Band gap, bulk modulus and formation energy calculated for crystals of space group I-42d

I calculated the band gap, bulk modulus and formation energy of 7 crystals of space group I-42d with PBEsol, using the unnamed plane-wave code, and collected the results in the following table.

```
crystal  band gap (eV)  bulk modulus (GPa)  formation energy (eV/atom)
HgCdTe2            0.0               41.61                       -0.26
Ga2GeS             0.7               62.03                       -0.31
MgSiAs2            1.1               62.25                       -0.29
MgSiP2             1.1               75.27                       -0.42
Zn2TeSe            1.2               57.03                       -0.52
Hf2GeN4            1.5              163.03                       -1.09
MgSiN2             3.4              178.56                       -1.25
```

When the crystals were compared, those with a larger band gap mostly also had a higher bulk modulus. Zn2TeSe and MgSiAs2 went against this. With 1.2 eV, Zn2TeSe had a larger band gap than MgSiAs2, which had 1.1 eV. Even so, the bulk modulus of Zn2TeSe, 57.03 GPa, was lower than that of MgSiAs2, 62.25 GPa.

In the series MgSiN2 178.56 GPa, MgSiP2 75.27 GPa, MgSiAs2 62.25 GPa, only one element changed, moving down a group of the periodic table, and the bulk modulus decreased at every step. MgSiN2 had the highest bulk modulus of all the crystals, 178.56 GPa, whereas the bulk modulus of HgCdTe2 was the lowest, 41.61 GPa.